The table below lists the effective hole mass, volume per atom and effective electron mass of 13 crystals that contain sulfur, as calculated with r2SCAN in VASP 6.6.1.

```
crystal,hole mass (mₑ),volume per atom (Å³),electron mass (mₑ)
BeS (wurtzite),0.586,14.5,0.41
Mg3Zn2Be3S8 (C2/m),0.734,17.1,0.61
MgCd3S4 (Pm-3m),0.488,19.8,0.23
MgCdSnS3 (P3m1),0.566,20.9,0.29
RbLiSO (P3m1),2.794,22.8,0.96
Lu2BeP2S (P-6m2),0.428,23.6,0.57
BaTiS3 (P3m1),0.978,23.7,1.04
K2As4S7 (C2/c),1.572,25.8,1.73
MgCd5Se3S3 (P3m1),0.377,26.7,0.15
K2MnS2 (Ibam),1.143,27.3,3.25
Tl2SeS (Ima2),0.518,28.1,0.27
SnS2 (I-42d),0.682,28.9,0.38
HgPb3S4 (P3m1),0.694,32.5,0.20
```

The effective electron mass and the effective hole mass generally rose together: a larger effective electron mass mostly went with a larger effective hole mass. This tendency did not hold for Lu2BeP2S and HgPb3S4. Although Lu2BeP2S had the larger effective electron mass (0.57 mₑ against 0.20 mₑ), its effective hole mass of 0.428 mₑ was smaller than the 0.694 mₑ of HgPb3S4. The largest effective hole mass in the table was that of RbLiSO (2.794 mₑ), and the smallest was that of MgCd5Se3S3 (0.377 mₑ). Whether every one of these crystals could be synthesised was not addressed by the calculations. Some were known only as hypothetical structures.